Computed ionisation energy, electron affinity and minimum direct gap for films that contain scandium

Table 1 lists the ionisation energy, electron affinity and minimum direct gap of 7 films that contain scandium, calculated at the HSE06 level with the unnamed plane-wave code. All calculations were performed on structures relaxed beforehand with r2SCAN.

```
crystal           crystal structure    film  ionisation energy (eV)  electron affinity (eV)  minimum direct gap (eV)
Sc2InN3(010)                   Immm   4.6 Å                     4.5                     2.0                     2.77
ScGaCu2O4(11-20)              P-3m1   6.2 Å                     5.1                     2.7                     2.46
Sc2GaN3(100)                 Cmc2_1  16.1 Å                     3.4                     1.5                     1.86
ScInCu2O4(11-20)              P-3m1   8.1 Å                     4.9                     3.2                     1.76
ScInN2(11-20)                  R-3m  11.5 Å                     4.5                     3.2                     1.29
YSc4N5(100)                    C2/m  18.8 Å                     4.3                     3.1                     1.19
Sc2BiP(11-20)              P6_3/mmc   5.7 Å                     4.4                     4.1                     0.37
```

Of all entries, Sc2BiP(11-20) has the largest electron affinity (4.1 eV) and Sc2GaN3(100) the smallest (1.5 eV). There is a clear tendency for the minimum direct gap to be smaller in crystals whose electron affinity is larger. Exceptions do occur. ScInCu2O4(11-20) has a larger electron affinity than YSc4N5(100) (3.2 eV against 3.1 eV), yet its minimum direct gap is larger (1.76 eV against 1.19 eV). For the 4 entries that contain nitrogen, the mean electron affinity is 2.5 eV, against 3.3 eV for the others.